Results of a calculation of lattice parameter c, density of states near the Fermi level and mean nearest-neighbour distance for crystals of space group I4/mmm that contain germanium

We calculated the lattice parameter c, density of states near the Fermi level and mean nearest-neighbour distance of 6 crystals of space group I4/mmm that contain germanium with optB88-vdW as implemented in CP2K, and the table that follows reports the values obtained.

```
crystal     c (Å)  DOS within 0.2 eV of the Fermi level (states/eV per atom)  mean nearest-neighbour distance (Å)
LaPd2Ge2  10.1978                                                        0.5                                 2.72
CaGe2      8.2747                                                        0.5                                 2.57
WGe2       8.3724                                                        0.3                                 2.71
SrZn2Ge2  10.7573                                                        0.2                                 2.78
SrAg2Ge2  10.9061                                                        0.3                                 2.77
SrCd2Ge2  12.2132                                                        0.4                                 2.88
```

The mean nearest-neighbour distance and the lattice parameter c broadly rise together: crystals whose mean nearest-neighbour distance is larger usually also have a larger lattice parameter c. Not all crystals follow the trend, as SrZn2Ge2 and SrAg2Ge2 show. The mean nearest-neighbour distance is larger for SrZn2Ge2 (2.78 Å versus 2.77 Å), but the lattice parameter c of SrZn2Ge2, 10.7573 Å, is smaller than that of SrAg2Ge2, 10.9061 Å.